For this report, 16 crystals of space group P3m1 were studied. Their density and volume per atom, as calculated with PBEsol in the unnamed code, are shown in the table. The mean atomic mass in the table is not a result of the calculations. It follows directly from the formula of each crystal.

```
crystal,density (g/cm³),volume per atom (Å³),mean atomic mass (u)
MgO,2.8,11.93,20.2
ZnS,4.2,19.21,48.7
CdH2O2,4.5,10.78,29.3
GaAlN2,4.7,10.92,31.2
ZnCd7S8,4.8,23.94,69.3
TiTeS,5.2,22.28,69.2
YZnCuP2,5.4,17.17,56.0
BaGaGeH,5.7,20.45,70.2
AlGa7N8,5.8,11.26,39.2
Ga2SbN,6.2,18.53,68.8
Ga7InN8,6.3,11.84,44.7
ZnCdO2,6.3,13.80,52.4
GaInN2,6.6,13.39,53.1
AlIn7N8,6.6,14.74,58.9
Hg3Se2S,7.9,27.64,132.0
PtTeSe,10.2,21.84,133.9
```

Crystals with a higher mean atomic mass mostly have a larger volume per atom as well, although this is a tendency and not a strict rule. An exception is AlIn7N8: its mean atomic mass is higher than that of ZnS (58.9 u against 48.7 u), yet its volume per atom is smaller (14.74 Å³ against 19.21 Å³). GaAlN2 and MgO also go against the tendency. Although GaAlN2 has a higher mean atomic mass than MgO, at 31.2 u versus 20.2 u, the volume per atom of GaAlN2 is smaller, with 10.92 Å³ against 11.93 Å³ for MgO. Among these crystals, the volume per atom is largest for Hg3Se2S (27.64 Å³) and smallest for CdH2O2 (10.78 Å³).